Crystals that contain calcium: band gap and mean nearest-neighbour distance

Included here are 11 crystals that contain calcium, each with its band gap and mean nearest-neighbour distance. The calculations were carried out in GPAW 26.7.0 at the PBEsol level.

| crystal | structure | band gap (eV) | mean nearest-neighbour distance (Å) |
|---|---|---|---|
| CaAgP | P-62m | 0.00 | 2.722 |
| CaHg | CsCl type | 0.00 | 3.229 |
| BaCaPd2Si2 | Pmm2 | 0.00 | 2.680 |
| CaNi2Si2 | I4/mmm | 0.00 | 2.441 |
| CaLaSn6 | P4/mmm | 0.00 | 3.304 |
| CaNi2As2 | I4/mmm | 0.00 | 2.495 |
| Ca3SiSe | P3m1 | 0.74 | 2.949 |
| CaCdO2 | P-4m2 | 1.28 | 2.205 |
| Ca2Ta2O7 | Fd-3m | 2.36 | 2.052 |
| CaHgF4 | Cmmm | 2.61 | 2.258 |
| SrCaF4 | P4/mmm | 6.87 | 2.399 |

As a rule, though not without exception, a larger band gap is accompanied by a smaller mean nearest-neighbour distance in this set. One counter-example is Ca3SiSe, whose band gap of 0.74 eV is larger than the 0.00 eV of CaNi2Si2. Even so, its mean nearest-neighbour distance is larger, at 2.949 Å compared with 2.441 Å. At 3.304 Å, the mean nearest-neighbour distance of CaLaSn6 is the largest in the table, whereas that of Ca2Ta2O7, at 2.052 Å, is the smallest.